# Gap between filled and empty levels and maximum atomic spin moment for a set of point defects in crystals that contain oxygen

This table contains 17 point defects in crystals that contain oxygen and their gap between filled and empty levels and maximum atomic spin moment, each calculated with r2SCAN+rVV10 in the unnamed plane-wave code.

```
crystal,crystal structure,defect,gap between filled and empty levels (eV),max. spin moment of an atom (μB)
MnO,R-3m,"Mn vacancy, cell of 27 atoms",0.000,4.2
CrFeO3,R-3,"Fe-on-Cr antisite, cell of 40 atoms",0.868,3.8
CuSiO3,Pmma,"Fe-doped, cell of 40 atoms",0.020,3.6
LiLa2FeO6,R-3,"Ca-doped, cell of 40 atoms",0.000,2.4
Mg2VO3,Immm,"V vacancy, cell of 47 atoms",0.000,2.3
SiO2,P4_2/mnm,"Cr-doped, cell of 48 atoms",0.602,1.8
Ni2SiO4,spinel,"F-doped, cell of 28 atoms",0.910,1.7
GeNi2O4,spinel,"H-doped, cell of 28 atoms",1.084,1.7
Te6Br2O11,Cmcm,"S-doped, cell of 38 atoms",0.628,0.7
Y3TaO7,Cmcm,"Mo-doped, cell of 44 atoms",0.742,0.6
Ca2SnO4,Pbam,"P-doped, cell of 28 atoms",0.710,0.5
InGaZnO4,R3m,"Li-doped, cell of 49 atoms",0.000,0.2
NbGaO4,C2/m,"Sn-doped, cell of 36 atoms",0.373,0.2
BaO2,I4/mmm,"Si-doped, cell of 24 atoms",0.827,0.2
CaWO4,I4_1/a,"Bi-doped, cell of 48 atoms",0.000,0.2
Ba4Zr3O10,I4/mmm,"Na-doped, cell of 34 atoms",0.000,0.1
In2Si2O7,Fd-3m,"Cd-doped, cell of 44 atoms",0.000,0.1
```

No consistent relation between the maximum atomic spin moment and the gap between filled and empty levels is apparent here.